**Table of Fermi velocity, formation energy and density of states near the Fermi level: crystals that contain iridium**

For 8 crystals that contain iridium, Fermi velocity, formation energy and density of states near the Fermi level were calculated with PBE in SIESTA 5.4.2, and the table gives the results. The mean atomic masses are fixed by the formulas and were not calculated.

| crystal | mean Fermi velocity (×10⁵ m/s) | mean atomic mass (u) | formation energy (eV/atom) | DOS within 0.2 eV of the Fermi level (states/eV per atom) |
|---|---|---|---|---|
| AgIr3 (Cmmm) | 3.103 | 171.13 | 0.396 | 1.62 |
| Ir2Sb (antifluorite) | 9.345 | 168.73 | 0.361 | 0.35 |
| IrRu3 (P-6m2) | 5.861 | 123.86 | -0.033 | 0.80 |
| AgIrWMo (Pmm2) | 3.840 | 144.97 | 0.206 | 0.71 |
| Co2Ir (CdI2 type) | 3.124 | 103.36 | 0.069 | 1.30 |
| CuIr (Cmmm) | 3.945 | 127.88 | 0.174 | 1.03 |
| KInIr (half-Heusler) | 3.317 | 115.38 | 0.635 | 0.75 |
| Co2NiIr (P4/mmm) | 2.498 | 92.19 | 0.074 | 1.56 |

The highest density of states near the Fermi level is that of AgIr3, at 1.62 states/eV per atom, and the lowest is that of Ir2Sb, at 0.35 states/eV per atom. Crystals with a higher Fermi velocity mostly have a lower density of states near the Fermi level. The tendency fails for IrRu3 and AgIrWMo: Fermi velocity 5.861 ×10⁵ m/s against 3.840 ×10⁵ m/s, density of states near the Fermi level 0.80 states/eV per atom against 0.71 states/eV per atom. The crystal with the higher Fermi velocity, IrRu3, has the higher density of states near the Fermi level. CuIr and KInIr are also an exception: CuIr has the higher Fermi velocity (3.945 ×10⁵ m/s against 3.317 ×10⁵ m/s), yet its density of states near the Fermi level is higher (1.03 states/eV per atom against 0.75 states/eV per atom).